Listed below are density of states near the Fermi level and surface energy of 15 films that contain ruthenium. All values were calculated with PBEsol using GPAW 26.7.0.

| crystal | crystal structure | film | DOS within 0.2 eV of the Fermi level (states/eV per atom) | surface energy (J/m²) |
|---|---|---|---|---|
| PdRuGe2(100) | P2_1 | 14.5 Å | 0.3 | 1.12 |
| PdRuSiGe(100) | P2_1 | 9.6 Å | 0.4 | 1.56 |
| Al2CuRu(110) | P4/mmm | 6.4 Å | 0.4 | 1.82 |
| IrRuGe2(010) | Pmn2_1 | 17.6 Å | 0.5 | 2.43 |
| RuSn2(101) | I4/mcm | 10.6 Å | 0.6 | 1.19 |
| RuAs(001) | Pnma | 9.5 Å | 0.7 | 1.67 |
| Sc3RuC4(100) | Immm | 6.6 Å | 0.7 | 2.27 |
| TiAlNiRu(110) | P4mm | 4.3 Å | 0.7 | 2.11 |
| LaRu2Si2(100) | I4/mmm | 4.2 Å | 0.8 | 2.17 |
| YVRu2(110) | P4/mmm | 4.4 Å | 0.8 | 1.73 |
| ZrRuP(10-10) | P-62m | 5.6 Å | 0.8 | 2.59 |
| ScRu(110) | CsCl type | 9.0 Å | 1.0 | 2.07 |
| Al2RhRu(110) | P4/mmm | 4.2 Å | 1.0 | 2.51 |
| NiRuMo(001) | C2/m | 12.0 Å | 1.1 | 3.27 |
| PtRu2(001) | Immm | 12.2 Å | 1.4 | 3.63 |

Where the surface energy is higher, the density of states near the Fermi level is mostly higher too. IrRuGe2(010) and YVRu2(110) go against this tendency. The surface energy of IrRuGe2(010) is 2.43 J/m² and that of YVRu2(110) is 1.73 J/m², but the density of states near the Fermi level of IrRuGe2(010), 0.5 states/eV per atom, is lower than that of YVRu2(110), 0.8 states/eV per atom.

Sc3RuC4(100) and ScRu(110) are also an exception: Sc3RuC4(100) has the higher surface energy (2.27 J/m² against 2.07 J/m²), yet its density of states near the Fermi level is lower (0.7 states/eV per atom against 1.0 states/eV per atom). Of all entries, PtRu2(001) has the highest surface energy (3.63 J/m²) and PdRuGe2(100) the lowest (1.12 J/m²).